Crystals of space group Pnma that contain oxygen: density, effective electron mass and band gap

In the following table, 6 crystals of space group Pnma that contain oxygen are compared by their density, effective electron mass and band gap. These values come from calculations with PBE in VASP.

| crystal | density (g/cm³) | electron mass (mₑ) | band gap (eV) |
|---|---|---|---|
| BaCO3 | 3.8 | 0.59 | 4.3 |
| CdCO3 | 4.6 | 0.59 | 2.6 |
| Li2HIO | 2.7 | 0.41 | 4.3 |
| Al2SiO5 | 3.1 | 0.41 | 5.0 |
| Ga2SiO5 | 4.4 | 0.34 | 3.1 |
| In2SiO5 | 5.0 | 0.30 | 2.0 |

The band gap ranges from 2.0 eV for In2SiO5 up to 5.0 eV for Al2SiO5. When the crystals are compared, those with a larger band gap usually show a lower density, though there may be exceptions. Al2SiO5 departs from this tendency: its band gap is larger than that of Li2HIO (5.0 eV against 4.3 eV), yet its density is higher (3.1 g/cm³ against 2.7 g/cm³). For Al2SiO5 5.0 eV, Ga2SiO5 3.1 eV, In2SiO5 2.0 eV, where only one element is replaced by the next one down its group, the band gap goes down with each step.